**Calculated gap between filled and empty levels and maximum atomic spin moment of point defects in crystals that contain zirconium**

The table below lists the gap between filled and empty levels and maximum atomic spin moment of 12 point defects in crystals that contain zirconium, all calculated with PBEsol in CP2K. The geometry of each crystal comes from an earlier relaxation with r2SCAN, which is a different method from the one used here.

| crystal | crystal structure | defect | gap between filled and empty levels (eV) | max. spin moment of an atom (μB) |
|---|---|---|---|---|
| ZrHfTi2O8 | Cmm2 | 25% V | 0.062 | 1.1 |
| ZrHf3O8 | I-42m | V-doped, cell of 24 atoms | 0.033 | 1.0 |
| Zr3HfO8 | Pmm2 | 12.5% N | 0.854 | 0.9 |
| ZrO2 | I4_1/amd | P-doped, cell of 30 atoms | 0.718 | 0.8 |
| BaZrO3 | cubic perovskite | As-doped, cell of 40 atoms | 0.050 | 0.8 |
| ZrHfO4 | Pc | 6.25% N | 0.484 | 0.7 |
| Zr2HfTiO8 | I-4 | Sb-doped, cell of 48 atoms | 0.114 | 0.5 |
| Li2ZrTeO6 | R3 | V-doped, cell of 40 atoms | 0.000 | 0.2 |
| Zr3TiO8 | I-42m | Y-doped, cell of 24 atoms | 0.000 | 0.1 |
| ZrTiO4 | P2/c | Y-doped, cell of 24 atoms | 0.000 | 0.1 |
| ZrHfGe2O8 | P422 | Y-doped, cell of 48 atoms | 0.000 | 0.0 |
| Ba2ZrTiO6 | Fm-3m | Ba vacancy, cell of 39 atoms | 0.000 | 0.0 |

Crystals with a larger maximum atomic spin moment tend to have a larger gap between filled and empty levels as well, though the rule is not without exceptions. Compare V-doped ZrHf3O8 with ZrHfO4 with 6.25% N. The maximum atomic spin moment is 1.0 μB for V-doped ZrHf3O8 and 0.7 μB for ZrHfO4 with 6.25% N, so that of V-doped ZrHf3O8 is larger. Even so, the gap between filled and empty levels of V-doped ZrHf3O8, 0.033 eV, is smaller than that of ZrHfO4 with 6.25% N, 0.484 eV. Another departure concerns ZrHfTi2O8 with 25% V and P-doped ZrO2. Although ZrHfTi2O8 with 25% V has the larger maximum atomic spin moment of the two, 1.1 μB as opposed to 0.8 μB, it shows the smaller gap between filled and empty levels: 0.062 eV against 0.718 eV for P-doped ZrO2.